Crystals that contain nitrogen, minimum direct gap, maximum zone-centre phonon frequency without LO shift, mean nearest-neighbour distance and refractive index

The table lists minimum direct gap, maximum zone-centre phonon frequency without LO shift, mean nearest-neighbour distance and refractive index for 18 crystals that contain nitrogen, all calculated with LDA in Quantum ESPRESSO.

```
crystal            minimum direct gap (eV)  max. phonon at Γ, no LO shift (cm⁻¹)  mean nearest-neighbour distance (Å)  long-wavelength refractive index
HfBN2Cl (I-4m2)                       3.17                               1682.08                                 1.77                             2.474
ZrBN2Cl (I-4m2)                       2.86                               1669.75                                 1.78                             2.578
P3N5 (Imm2)                           3.18                               1187.80                                 1.66                             2.290
Si2N2O (Cmc2_1)                       5.01                               1077.55                                 1.66                             1.837
LiSi2N3 (Cmc2_1)                      5.56                               1074.53                                 1.76                             2.072
BN (zinc blende)                      8.88                               1067.57                                 1.55                             2.136
AlBN2 (P-4m2)                         2.98                                952.20                                 1.68                             2.185
Hf5SiN8 (I-4)                         1.82                                811.56                                 1.92                             2.840
MgBe2N2 (P-3m1)                       5.50                                810.01                                 1.83                             2.145
MgGeN2 (I-42d)                        2.83                                754.35                                 1.91                             2.239
YAlN2 (P3m1)                          2.54                                722.44                                 1.96                             2.495
Li3N (P6_3/mmc)                       2.11                                641.38                                 2.01                             2.305
GaN (NiAs type)                       2.07                                616.65                                 2.11                             2.924
YScGaN3 (Imm2)                        1.51                                594.66                                 2.17                             3.150
ScInN2 (P3m1)                         1.56                                573.04                                 2.09                             2.612
GaN (zinc blende)                     1.94                                553.13                                 1.93                             2.397
YScInN3 (Imm2)                        1.42                                546.22                                 2.26                             3.071
GaN (rock salt)                       3.20                                261.03                                 2.09                             2.812
```

On the whole, crystals with a higher refractive index also have a larger mean nearest-neighbour distance, though not without exception. ZrBN2Cl goes against this: its refractive index is higher than that of Li3N (2.578 against 2.305), yet its mean nearest-neighbour distance of 1.78 Å is smaller than the 2.01 Å of Li3N.

A further case: refractive index is 2.474 for HfBN2Cl and 2.239 for MgGeN2, so HfBN2Cl has the higher refractive index. Even so, the mean nearest-neighbour distance of HfBN2Cl (1.77 Å) is smaller than that of MgGeN2 (1.91 Å). YScGaN3 has the highest refractive index, at 3.150. Si2N2O has the lowest, at 1.837.